**The maximum shift of a host atom and defect formation energy of point defects in crystals that contain carbon**

The 11 point defects in crystals that contain carbon in the following table are characterised by their maximum shift of a host atom and defect formation energy, each value being the result of a calculation with PET-MAD-S 1.6 in UPET 0.3.1.

```
crystal   crystal structure                                             defect  max. shift of a host atom (Å)  defect formation energy (eV)
TaC                  P6_3mc         Ta vacancy (site 2 of 2), cell of 31 atoms                            0.7                           3.9
YC2                  I4/mmm                        Y vacancy, cell of 23 atoms                            0.1                           3.8
TiTaCN                  R3m                   B interstitial, cell of 29 atoms                            0.6                           3.3
TiNbAlC               P-3m1                  Ti interstitial, cell of 33 atoms                            1.8                           2.7
Nb8CN7                P-3m1          N vacancy (site 2 of 3), cell of 31 atoms                            0.0                           2.1
ZrTaCN                  R3m                   H interstitial, cell of 29 atoms                            0.1                           1.3
Hf4TiCN4                R3m    C-on-N antisite (site 3 of 4), cell of 30 atoms                            0.0                           1.2
Si2Ge3C                  Cm  Ge-on-Si antisite (next to 2 C), cell of 36 atoms                            0.1                           0.2
SiC                    Imm2   Si-on-C antisite (site 3 of 3), cell of 30 atoms                            0.3                          -0.7
Si2GeC                  R3m         Si vacancy (4-fold site), cell of 27 atoms                            0.4                          -0.8
MgPbSeC                 R3m                 Se-on-C antisite, cell of 28 atoms                            0.4                          -5.5
```

As far as this set of crystals is concerned, the defect formation energy gives no clear indication of the maximum shift of a host atom. The 3 crystals that contain titanium have a mean maximum shift of a host atom of 0.8 Å, whereas the others average 0.3 Å.